In this example, w2dynamics and PBEsol+DMFT were used to calculate the Sommerfeld coefficient and quasiparticle mass enhancement for 13 crystals of space group P-4m2, and the results are collected in the table below. These calculations start from structures that had already been relaxed with r2SCAN. DMFT describes the paramagnet at 600 K. Keep in mind that the mean atomic mass needs no calculation of this kind, since the formula already fixes it.

| crystal | mean atomic mass (u) | Sommerfeld coefficient γ (mJ/(K²·mol of atoms)) | mass enhancement |
|---|---|---|---|
| Al2W5Mo | 133.64 | 1.04 | 1.017 |
| BeCuS2 | 34.17 | 1.25 | 1.026 |
| TiAl2W5 | 127.63 | 1.22 | 1.035 |
| Pt2WMo5 | 131.72 | 2.73 | 1.105 |
| NbPt2Mo5 | 120.35 | 3.48 | 1.132 |
| AlCo2SiGe2 | 53.03 | 1.44 | 1.183 |
| Ti2CuSb3 | 87.43 | 2.53 | 1.205 |
| TiV3Cr8 | 51.39 | 2.78 | 1.270 |
| TiV3W8 | 139.28 | 3.80 | 1.354 |
| TiV3Mo8 | 80.69 | 5.20 | 1.420 |
| TiV3Mn8 | 53.35 | 6.81 | 1.478 |
| TiV3Co8 | 56.01 | 8.29 | 1.616 |
| V2Zn5Fe | 60.58 | 3.78 | 2.399 |

- The largest Sommerfeld coefficient belongs to TiV3Co8, at 8.29 mJ/(K²·mol of atoms). At the other end sits Al2W5Mo, whose Sommerfeld coefficient of 1.04 mJ/(K²·mol of atoms) is the smallest in the table.
- Next, compare quasiparticle mass enhancement and Sommerfeld coefficient. In this table, a larger quasiparticle mass enhancement usually goes along with a larger Sommerfeld coefficient.
- Looking closely, AlCo2SiGe2 and Pt2WMo5 do not fit the pattern. The quasiparticle mass enhancement is 1.183 for AlCo2SiGe2 and 1.105 for Pt2WMo5, while the Sommerfeld coefficient is 1.44 mJ/(K²·mol of atoms) for AlCo2SiGe2 and 2.73 mJ/(K²·mol of atoms) for Pt2WMo5, so the Sommerfeld coefficient of AlCo2SiGe2 is smaller.
- Another counterexample comes from Ti2CuSb3 and NbPt2Mo5. If you look at the quasiparticle mass enhancement, Ti2CuSb3 has the larger value (1.205 against 1.132). Now look at the Sommerfeld coefficient. Here Ti2CuSb3 has 2.53 mJ/(K²·mol of atoms) and NbPt2Mo5 has 3.48 mJ/(K²·mol of atoms), so the Sommerfeld coefficient of Ti2CuSb3 is smaller than that of NbPt2Mo5.
- Here is a series in which only one element moves down its group: TiV3Cr8 2.78 mJ/(K²·mol of atoms), TiV3Mo8 5.20 mJ/(K²·mol of atoms), TiV3W8 3.80 mJ/(K²·mol of atoms). The Sommerfeld coefficient neither rises nor falls all the way through.
- Here is another way to group the data. Taking only the 6 crystals that contain vanadium, the mean Sommerfeld coefficient is 5.11 mJ/(K²·mol of atoms). All the others give 1.96 mJ/(K²·mol of atoms).